Below are 9 films that contain aluminium with their work function and density of states near the Fermi level, all computed with RPBE using VASP 6.6.1. The calculations use structures relaxed previously with PBE.

```json
[
  {"crystal": "Ti2AlAs(100)", "crystal structure": "Imm2", "film": "6.9 Å", "work function (eV)": 3.2, "DOS within 0.2 eV of the Fermi level (states/eV per atom)": 0.97},
  {"crystal": "Sc2Al5(11-20)", "crystal structure": "–", "film": "10 Å, Sc at the surface", "work function (eV)": 3.3, "DOS within 0.2 eV of the Fermi level (states/eV per atom)": 0.93},
  {"crystal": "NaAlGe(100)", "crystal structure": "P4/nmm", "film": "6.3 Å", "work function (eV)": 3.6, "DOS within 0.2 eV of the Fermi level (states/eV per atom)": 0.31},
  {"crystal": "Li6AlGa2In(11-20)", "crystal structure": "–", "film": "9 Å, Al at the surface", "work function (eV)": 3.7, "DOS within 0.2 eV of the Fermi level (states/eV per atom)": 0.29},
  {"crystal": "TiAl2(100)", "crystal structure": "Cmmm", "film": "3.9 Å", "work function (eV)": 4.1, "DOS within 0.2 eV of the Fermi level (states/eV per atom)": 0.79},
  {"crystal": "Ti2AlGa(110)", "crystal structure": "Pmmm", "film": "6.9 Å", "work function (eV)": 4.2, "DOS within 0.2 eV of the Fermi level (states/eV per atom)": 1.16},
  {"crystal": "Al6Cu2Ru(10-10)", "crystal structure": "P-3m1", "film": "14.1 Å", "work function (eV)": 4.3, "DOS within 0.2 eV of the Fermi level (states/eV per atom)": 0.46},
  {"crystal": "MnAlAu2(110)", "crystal structure": "Heusler", "film": "4.5 Å", "work function (eV)": 4.4, "DOS within 0.2 eV of the Fermi level (states/eV per atom)": 0.49},
  {"crystal": "AlRu(110)", "crystal structure": "CsCl type", "film": "10.6 Å", "work function (eV)": 4.6, "DOS within 0.2 eV of the Fermi level (states/eV per atom)": 0.99}
]
```

Here the density of states near the Fermi level gives no clear indication of the work function.